Below are distance to the site's neighbours, change in volume per atom and density of states near the Fermi level of 10 point defects in crystals that contain selenium. All values were calculated with rev-vdW-DF2 using VASP.

```
crystal    crystal structure                      defect  mean distance to neighbours (Å)  change in volume (%)  DOS within 0.4 eV of the Fermi level (states/eV per atom)
MoSnSe4                P-6m2  Bi-doped, cell of 24 atoms                             2.85                 1.510                                                      0.360
TaMoTeSe3               P3m1                    8.33% Sb                             2.84                 0.192                                                      0.451
PtSnSe4                 P2/m  In-doped, cell of 24 atoms                             2.76                −2.023                                                      0.250
MoTeSe                    Pm  Br-doped, cell of 24 atoms                             2.72                 1.228                                                      0.349
Pt2Se3S                 P3m1                    16.7% Br                             2.72                 2.459                                                      0.378
TiSe2              CdI2 type  Zr-doped, cell of 27 atoms                             2.66                 2.076                                                      0.357
Hf4TeSe7                P3m1                    14.3% Cl                             2.65                −2.041                                                      0.267
PtSe2              CdI2 type  Ga-doped, cell of 27 atoms                             2.58                 1.051                                                      0.280
NbWSe4                 P-3m1  Cr-doped, cell of 36 atoms                             2.48                −0.529                                                      0.424
TiWTe2Se2              P-6m2                       25% P                             2.43                −1.914                                                      0.668
```

Change in volume per atom and density of states near the Fermi level look unrelated across these entries. Mean density of states near the Fermi level: 0.303 states/eV per atom for the 3 entries that contain platinum, 0.411 states/eV per atom for the rest.